# A table of crystals of space group C222 with their volume per atom, formation energy and band gap

Below are 10 crystals of space group C222. Their volume per atom, formation energy and band gap come from optB88-vdW calculations carried out in SIESTA. Not all of these crystals have been made, and calculations like these cannot show whether they can be.

```
crystal	volume per atom (Å³)	formation energy (eV/atom)	band gap (eV)
Hf2TiO6	22.9	-3.39	4.2
Zr2TiO6	23.4	-3.33	4.1
TiSi2O6	15.9	-2.94	4.2
Sc4GeSnTe8	30.8	-0.89	0.3
Ge2BiSb3S8	24.6	-0.41	0.0
Ti3Si4Ge2	15.2	-0.39	0.0
Ti2WMoSi8	14.2	-0.34	0.0
Ta3Si4Ge2	15.5	-0.24	0.0
Ge2BiSb3Se8	27.8	-0.19	0.0
Ge2BiSb3Te8	33.5	0.00	0.0
```

The volume per atom does not follow the formation energy in any clear way here. The 4 crystals that contain silicon have a mean volume per atom of 15.2 Å³, the others one of 27.2 Å³. Among these crystals, Ti2WMoSi8 has the smallest volume per atom, 14.2 Å³, while that of Ge2BiSb3Te8 is largest, 33.5 Å³. Replacing one element by the next one down its group raises the volume per atom each time: Ge2BiSb3S8 24.6 Å³, Ge2BiSb3Se8 27.8 Å³, Ge2BiSb3Te8 33.5 Å³.